For 10 crystals of four elements, the electronic permittivity, maximum zone-centre phonon frequency without LO shift and band gap were calculated with r2SCAN, using the unnamed plane-wave code. The results are collected in the table that follows.

| crystal | electronic relative permittivity | max. phonon at Γ, no LO shift (cm⁻¹) | band gap (eV) |
|---|---|---|---|
| Cs2LiLaCl6 (Fm-3m) | 2.78 | 274.8 | 5.194 |
| Ba2LaTaO6 (C2/m) | 4.31 | 783.7 | 4.129 |
| Sr2ScBiO6 (R-3) | 4.39 | 713.8 | 2.714 |
| YScIn2N4 (R-3m) | 8.04 | 596.4 | 2.377 |
| AlPSe2S2 (C2) | 5.25 | 531.7 | 2.083 |
| AlGaAg2S4 (I-4) | 5.72 | 433.2 | 2.043 |
| Sc3AlIn2N6 (P31m) | 6.03 | 658.4 | 2.038 |
| GaAgSnS4 (I-4) | 5.99 | 354.4 | 1.874 |
| Al2Cu2TeS3 (C2) | 6.75 | 425.6 | 1.617 |
| AlGa2As2P (P3m1) | 9.74 | 415.5 | 1.552 |

As a rule, though not without exceptions, the electronic permittivity falls as the band gap rises. One departure from the rule concerns YScIn2N4 and GaAgSnS4. Although YScIn2N4 has the larger band gap (2.377 eV, compared with 1.874 eV), its electronic permittivity of 8.04 is higher than the 5.99 of GaAgSnS4. For the 3 members of the table that contain gallium, the mean electronic permittivity comes to 7.15. The other crystals reach a mean of 5.36. The highest electronic permittivity in the table belongs to AlGa2As2P (9.74), the lowest to Cs2LiLaCl6 (2.78).